The table lists 9 crystals of space group I-42m that contain sulfur with their lattice parameter a and band gap. All values were calculated with WC in SIESTA.

| crystal | a (Å) | band gap (eV) |
|---|---|---|
| HfZnAu2S4 | 5.63 | 1.08 |
| TiCu2HgS4 | 5.47 | 0.45 |
| Cu2HgSnS4 | 5.59 | 0.00 |
| NiCu2SnS4 | 7.53 | 0.00 |
| ZnAu2GeS4 | 5.39 | 0.00 |
| ZnAu2SnS4 | 5.56 | 0.00 |
| MnCu2SnS4 | 7.71 | 0.00 |
| NaAg2SbS4 | 6.26 | 0.51 |
| ZnAu2SiS4 | 5.31 | 0.46 |

Of all the crystals here, MnCu2SnS4 has the largest lattice parameter a: 7.71 Å. At the other end sits ZnAu2SiS4, with 5.31 Å. There is no clear link between lattice parameter a and band gap in this table. For the 4 crystals that contain zinc, the lattice parameter a averages 5.47 Å. For all the others it averages 6.51 Å.